Below are PET-OMat-S values of defect formation energy and maximum shift of a host atom for 8 silicon vacancies, all calculated with UPET 0.3.1.

```
crystal     crystal structure                                                      defect  defect formation energy (eV)  max. shift of a host atom (Å)
PdPt2IrSi4                 Pm                  Si vacancy (site 1 of 4), cell of 31 atoms                          1.46                            0.1
CoCu2SiS4               I-42m                                Si vacancy, cell of 31 atoms                          2.68                            0.1
Si2GeN4                    Pm                  Si vacancy (site 2 of 4), cell of 41 atoms                         11.05                            0.2
TiTaSiGe                 Pmm2                  Si vacancy (8-fold site), cell of 31 atoms                          2.12                            0.3
Ti3NbSi4                 Pmmm                  Si vacancy (site 1 of 2), cell of 31 atoms                          1.97                            0.1
PdRuSi4                  R-3m                 Si vacancy (10-fold site), cell of 23 atoms                          1.28                            0.1
HfTiSi3Ge                  Cm  Si vacancy (next to 1 Ge, 1 Si and 4 Ti), cell of 23 atoms                          0.62                            0.3
ZrTi3Si8                 C222                  Si vacancy (site 1 of 3), cell of 23 atoms                          2.15                            0.1
```

Within these crystals, the maximum shift of a host atom gives little guide to the defect formation energy. Values of defect formation energy range from 0.62 eV for the Si vacancy in HfTiSi3Ge to 11.05 eV for the Si vacancy in Si2GeN4. The energies listed are for neutral defects. Atoms removed or added are exchanged with the pure elements.